Results for films that contain cadmium: mean nearest-neighbour distance, band gap and work function

The mean nearest-neighbour distance, band gap and work function shown here for 6 films that contain cadmium come from PBE calculations run in VASP.

| crystal | crystal structure | film | mean nearest-neighbour distance (Å) | band gap (eV) | work function (eV) |
|---|---|---|---|---|---|
| CdO(110) | rock salt | 8.5 Å | 2.32 | 0.000 | 4.809 |
| MnCdTe2(10-10) | P-3m1 | 3.7 Å | 2.87 | 0.000 | 4.508 |
| CdSnP2(11-20) | R3m | 6.3 Å | 2.50 | 0.000 | 5.097 |
| CdSnSb2(11-20) | – | 7 Å, Sb at the surface | 2.83 | 0.000 | 4.739 |
| MgZn2CdO4(010) | Amm2 | 12.0 Å | 1.97 | 0.000 | 5.423 |
| CdPbTe2(100) | Pmn2_1 | 6.8 Å | 2.96 | 0.000 | 4.782 |

- Crystals with a larger work function tend to have a smaller mean nearest-neighbour distance.
- CdSnP2(11-20) doesn't follow this tendency: its work function is larger than that of CdO(110) (5.097 eV against 4.809 eV), yet its mean nearest-neighbour distance is larger (2.50 Å against 2.32 Å).
- Among these, CdPbTe2(100) has the largest mean nearest-neighbour distance (2.96 Å) and MgZn2CdO4(010) has the smallest mean nearest-neighbour distance (1.97 Å).